The table listed the elastic constant C44 and bulk modulus of 6 crystals of three elements, calculated with PET-OMat-S in UPET 0.3.1.

<table>
<tr><th>crystal</th><th>structure</th><th>C44 (GPa)</th><th>bulk modulus (GPa)</th></tr>
<tr><td>Mo3PC2</td><td>R32</td><td>163</td><td>282.81</td></tr>
<tr><td>Ni3AgC</td><td>Pm-3m</td><td>48</td><td>190.95</td></tr>
<tr><td>Hf3NbC4</td><td>Pm-3m</td><td>162</td><td>244.65</td></tr>
<tr><td>VFe5Co4</td><td>P4/mmm</td><td>105</td><td>174.21</td></tr>
<tr><td>Fe2NiRu2</td><td>I4mm</td><td>74</td><td>134.46</td></tr>
<tr><td>Al5GaN6</td><td>R3</td><td>109</td><td>188.61</td></tr>
</table>

The table showed a tendency for crystals of higher bulk modulus to have a higher elastic constant C44. Compared with VFe5Co4, Ni3AgC had a higher bulk modulus, 190.95 GPa against 174.21 GPa, but a lower elastic constant C44, 48 GPa against 105 GPa, contrary to the tendency. The 3 crystals that contain carbon had a mean bulk modulus of 239.47 GPa, the others a mean of 165.76 GPa. Of the crystals listed, Mo3PC2 had the highest bulk modulus, 282.81 GPa, and Fe2NiRu2 had the lowest bulk modulus, 134.46 GPa. With a bulk modulus of 190.95 GPa, Ni3AgC was close to Al5GaN6 (188.61 GPa), but its elastic constant C44 of 48 GPa differed clearly from the 109 GPa of Al5GaN6.